Listing of band gap on the k-point mesh and lattice parameter a for crystals of space group P4_2/mcm that contain fluorine

Runs with PBE+U in VASP 6.6.1 give the band gap on the k-point mesh and lattice parameter a of 11 crystals of space group P4_2/mcm that contain fluorine shown below. A gap below 0.1 eV counts as zero.

| crystal | gap on the k-point mesh (eV) | a (Å) |
|---|---|---|
| LuNiF6 | 1.4 | 4.76 |
| YNiF6 | 1.6 | 4.82 |
| NbCoF6 | 0.1 | 4.84 |
| TaFeF6 | 0.3 | 4.90 |
| VAuF6 | 1.1 | 4.92 |
| TaMnF6 | 0.3 | 4.97 |
| YMnF6 | 1.8 | 5.00 |
| LaCoF6 | 2.0 | 5.01 |
| LaMnF6 | 1.9 | 5.13 |
| KVF6 | 3.3 | 5.20 |
| CsVF6 | 3.4 | 5.57 |

The band gap on the k-point mesh is largest for CsVF6, at 3.4 eV, and smallest for NbCoF6, at 0.1 eV. Across the table, band gaps on the k-point mesh and lattice parameters a mostly rise together.

Exceptions exist, among them YNiF6 and TaMnF6. The band gap on the k-point mesh of YNiF6 is larger (1.6 eV versus 0.3 eV), while its lattice parameter a is smaller (4.82 Å versus 4.97 Å). The mean band gap on the k-point mesh is 2.6 eV for the 3 crystals that contain vanadium and 1.2 eV for all others.